**Data brief: longitudinal speed of sound and shear modulus of crystals of space group Immm**

The table lists longitudinal speed of sound and shear modulus for 12 crystals of space group Immm. All values were calculated with PET-OMAD-S in UPET 0.3.1.

| crystal | longitudinal speed of sound (km/s) | shear modulus (GPa) |
|---|---|---|
| La3SeS2 | 3.85 | 20.9 |
| LaY2Se3 | 4.14 | 24.8 |
| MgAg2 | 3.87 | 25.2 |
| GaBSbAs | 4.28 | 25.9 |
| La3Mo2N3O4 | 5.81 | 55.8 |
| NiCu2 | 5.19 | 61.0 |
| W3GeO8 | 5.95 | 77.5 |
| La3Ge2N3O4 | 7.00 | 110.9 |
| Nb3V2CN4 | 7.86 | 135.4 |
| Ti4NbN5 | 8.77 | 150.4 |
| HfTa2C3 | 5.94 | 162.1 |
| NbMoB4 | 8.39 | 178.1 |

The highest shear modulus belongs to NbMoB4, at 178.1 GPa. The lowest belongs to La3SeS2, at 20.9 GPa. Sorting by longitudinal speed of sound roughly sorts by shear modulus too. The crystals with a higher longitudinal speed of sound mostly show a higher shear modulus.

Compare La3Ge2N3O4 with HfTa2C3. The longitudinal speed of sound of La3Ge2N3O4 is higher, at 7.00 km/s against 5.94 km/s. The shear modulus of La3Ge2N3O4 is lower, at 110.9 GPa against 162.1 GPa. This breaks the trend. W3GeO8 and HfTa2C3 match closely in longitudinal speed of sound (5.95 km/s, 5.94 km/s). They part clearly in shear modulus (77.5 GPa, 162.1 GPa). Split the table by whether the crystals contain niobium. The 3 that do average 154.6 GPa in shear modulus. The rest average 62.7 GPa.